## Crystals of space group P4/nmm: volume per atom and maximum atomic spin moment

I calculated the volume per atom and maximum atomic spin moment of 9 crystals of space group P4/nmm with PBEsol. The program used was VASP 6.6.1. The results are collected in the table.

| crystal | volume per atom (Å³) | max. spin moment of an atom (μB) |
|---|---|---|
| CaMnZn2 | 19.68 | 3.056 |
| Mn2AlCo4Ge | 11.20 | 2.852 |
| AlFe2Co4Si | 10.92 | 2.737 |
| ErS2 | 18.57 | 2.646 |
| CeBiS2O | 20.95 | 0.659 |
| DyPt2Si2 | 16.89 | 4.651 |
| AlFe2Co4Ge | 11.21 | 2.784 |
| MnFeAs | 12.79 | 3.048 |
| VAu | 15.03 | 0.361 |

There is no obvious pattern linking the maximum atomic spin moment to the volume per atom in these data. CaMnZn2 and MnFeAs have nearly the same maximum atomic spin moment, 3.056 μB and 3.048 μB. Their volume per atom, however, is clearly different: 19.68 Å³ against 12.79 Å³.